The table below lists the static permittivity, elastic constant C33 and effective electron mass of 17 crystals that contain barium, all calculated with PBEsol in VASP 6.6.1.

| crystal | structure | static relative permittivity | C33 (GPa) | electron mass (mₑ) |
|---|---|---|---|---|
| BaNa2SiSe4 | I-42m | 11.4 | 46.3 | 0.435 |
| BaAgTeF | P4/nmm | 14.2 | 51.0 | 0.251 |
| BaCdC2O6 | R-3m | 13.2 | 87.4 | 0.644 |
| BaCuSF | P4/nmm | 13.7 | 99.7 | 0.495 |
| K2BaMgP2O8 | P-3m1 | 14.6 | 154.2 | 0.452 |
| Ba3Te2Se | P-6m2 | 13.1 | 65.0 | 0.502 |
| BaLaAlO4 | I4mm | 27.3 | 233.8 | 0.598 |
| BaCdF4 | R-3m | 15.1 | 121.1 | 0.525 |
| Ba2HfPbO6 | I4/m | 29.2 | 266.8 | 0.385 |
| BaMg2P2 | P-3m1 | 16.0 | 104.9 | 0.383 |
| BaZnC2O6 | R-3m | 11.8 | 92.2 | 0.638 |
| BaClF | P4/nmm | 8.9 | 68.1 | 0.544 |
| BaS3 | P-42_1m | 12.7 | 66.1 | 0.541 |
| Ba2SrCl6 | P-62m | 10.2 | 57.7 | 0.573 |
| Ba2CaWO6 | I4/m | 26.5 | 241.4 | 0.808 |
| Ba2HfPbO6 | P4/mmm | 38.6 | 275.5 | 0.181 |
| Ba3ZrSn2O9 | P-3m1 | 25.7 | 276.1 | 0.327 |

The highest static permittivity in the table belongs to Ba2HfPbO6 (P4/mmm) (38.6), and the lowest to BaClF (8.9). The elastic constants C33 and static permittivities broadly follow each other: where the elastic constant C33 is higher, the static permittivity is mostly higher too.

A case that does not fit is the comparison of BaZnC2O6 (elastic constant C33 92.2 GPa, static permittivity 11.8) with BaAgTeF (elastic constant C33 51.0 GPa, static permittivity 14.2), where the higher elastic constant C33 is accompanied by a lower static permittivity. A mean static permittivity of 23.4 is found for the 8 crystals that contain oxygen, against 12.8 for all other entries. Ba2HfPbO6 (P4/mmm) and Ba3ZrSn2O9 have nearly the same elastic constant C33 (275.5 GPa and 276.1 GPa) but clearly different static permittivities (38.6 and 25.7).